For 18 crystals of four elements, the Young's modulus, elastic constant C11 and Poisson's ratio were calculated with PBEsol, using the unnamed code, and the results are collected in the table. The mean atomic mass is given for reference and is obtained from the formula alone.

| crystal | structure | mean atomic mass (u) | Young's modulus (GPa) | C11 (GPa) | Poisson's ratio |
|---|---|---|---|---|---|
| Ca2AlAgS4 | I-42m | 42.91 | 14.40 | 57.47 | 0.454 |
| ZrAlSiC | P4/mmm | 39.58 | 73.92 | 228.49 | 0.401 |
| La2CdSiO6 | R-3 | 51.43 | 120.01 | 249.64 | 0.375 |
| CrFeCoGe | F-43m | 59.85 | 181.14 | 267.72 | 0.375 |
| Mg2TiGeSe6 | R3 | 64.29 | 52.25 | 94.11 | 0.361 |
| MnFePdSi | F-43m | 61.32 | 190.85 | 269.12 | 0.350 |
| CdPtTeSe | P4/mmm | 128.52 | 89.14 | 155.14 | 0.349 |
| Zn3Cd3Se2S4 | P3m1 | 68.30 | 59.33 | 92.41 | 0.345 |
| TiTaRhRu | P4mm | 108.20 | 234.63 | 404.35 | 0.340 |
| TiTaAlRu | P4mm | 89.22 | 172.71 | 315.41 | 0.320 |
| LaBi2ClO4 | P4/mmm | 82.04 | 77.31 | 160.97 | 0.317 |
| ZnCu2GeSe4 | I-4 | 72.62 | 77.54 | 94.47 | 0.315 |
| Al3In2AsP4 | R3m | 50.94 | 97.66 | 133.27 | 0.283 |
| MnAlFeNi | F-43m | 49.11 | 266.19 | 280.95 | 0.282 |
| Na2TaNbO6 | R3 | 41.58 | 168.70 | 232.29 | 0.277 |
| AlGa2In2As5 | R3m | 77.07 | 84.89 | 111.69 | 0.274 |
| Ga4GeSb2Se | I-42m | 84.25 | 76.97 | 81.42 | 0.259 |
| CrMoCN | P-6m2 | 43.49 | 628.95 | 649.60 | 0.217 |

In most pairs of crystals, the one with the higher Young's modulus also has the higher elastic constant C11. The tendency does not hold for AlGa2In2As5 compared with ZrAlSiC. With 84.89 GPa its Young's modulus is higher than the 73.92 GPa of ZrAlSiC, while its elastic constant C11 of 111.69 GPa is lower than 228.49 GPa. The Young's modulus spans from 14.40 GPa for Ca2AlAgS4 to 628.95 GPa for CrMoCN.